For 7 crystals of space group Imm2 I calculated the Debye temperature, maximum zone-centre phonon frequency without LO shift and shear modulus with PET-MAD-S 1.6+D3(BJ) in UPET 0.3.1. The results are in the table that follows.

| crystal | elastic Debye temperature (K) | max. phonon at Γ, no LO shift (cm⁻¹) | shear modulus (GPa) |
|---|---|---|---|
| Zn4HgTe5 | 199.6 | 191.42 | 21 |
| In3SbAsP | 232.0 | 292.51 | 25 |
| Ga3SbAsP | 322.4 | 340.15 | 40 |
| Ta2Nb4AsP5 | 456.5 | 370.14 | 101 |
| TaNbBi2 | 270.9 | 237.57 | 68 |
| Al3SbAsP | 369.1 | 407.50 | 37 |
| In5As3P2 | 246.3 | 325.98 | 26 |

Sorting the table by shear modulus puts most crystals in a similar order by Debye temperature, so a higher shear modulus usually means a higher Debye temperature. I find that TaNbBi2 and Al3SbAsP break the tendency. TaNbBi2 has the higher shear modulus (68 GPa to 37 GPa), while its Debye temperature, 270.9 K, is lower than that of Al3SbAsP, 369.1 K. Of all entries, Ta2Nb4AsP5 shows the highest Debye temperature (456.5 K), while Zn4HgTe5 shows the lowest Debye temperature (199.6 K). I see a steady decrease of the Debye temperature in Al3SbAsP 369.1 K, Ga3SbAsP 322.4 K, In3SbAsP 232.0 K, where one element moves down its group from one crystal to the next.

I cannot judge from these calculations whether each of these crystals can be made. Some exist only as calculated structures on paper.